**Crystals that contain germanium: formation energy, density, effective electron mass and volume per atom**

The values in the following table, the formation energy, density, effective electron mass and volume per atom of 14 crystals that contain germanium, were obtained from r2SCAN calculations in the unnamed code.

```
crystal      structure  formation energy (eV/atom)  density (g/cm³)  electron mass (mₑ)  volume per atom (Å³)
Cs4GeSnCl12       R-3m                       −1.73             3.38                0.69                 31.36
Cd2Ge2As3P          C2                       −0.16             5.30                0.04                 24.52
Si2Ge3Sn         I-4m2                        0.06             4.61                0.22                 23.58
Cu2GePbS4          I-4                       −0.38             5.11                0.49                 21.75
Zr2NiPtGe2       P-4m2                       −0.97             8.84                0.67                 18.21
Si4GeSnO12        C222                       −2.51             3.00                0.80                 15.26
HfMnIrGe         F-43m                       −0.40            14.15                0.38                 14.62
SiGeN2O             Cc                       −1.24             3.75                0.42                 12.82
HfTiGe2O6       P4/mmm                       −2.14             6.17                0.28                 12.58
YNbSiGeO8        I-4m2                       −2.85             4.95                2.65                 11.47
Hf2SiGeO8        I-4m2                       −3.12             7.24                0.58                 11.20
SiGeSn2O8        I-4m2                       −1.99             5.87                0.25                 10.99
SiGeSn2O8         C2/m                       −2.02             6.29                0.27                 10.25
TiSiGeSnO8        Imm2                       −2.39             5.54                1.63                  9.87
```

- On the whole, the formation energy is higher where the volume per atom is larger, although the rule is not strict.
- Si4GeSnO12 and SiGeSn2O8 (I-4m2) provide a counterexample. The volume per atom of Si4GeSnO12 is larger (15.26 Å³ against 10.99 Å³), but the formation energy of Si4GeSnO12 is lower (−2.51 eV/atom against −1.99 eV/atom).
- The comparison of Cs4GeSnCl12 and Cu2GePbS4 gives one more exception, because Cs4GeSnCl12 has the larger volume per atom (31.36 Å³ against 21.75 Å³) and still a formation energy that is lower, namely −1.73 eV/atom for Cs4GeSnCl12 compared with −0.38 eV/atom for Cu2GePbS4.
- Of the crystals in the table, Cs4GeSnCl12 has the largest volume per atom, at 31.36 Å³, while TiSiGeSnO8 has the smallest, at 9.87 Å³.
- A mean volume per atom of 11.80 Å³ belongs to the 8 crystals that contain oxygen, and one of 22.34 Å³ to all the others.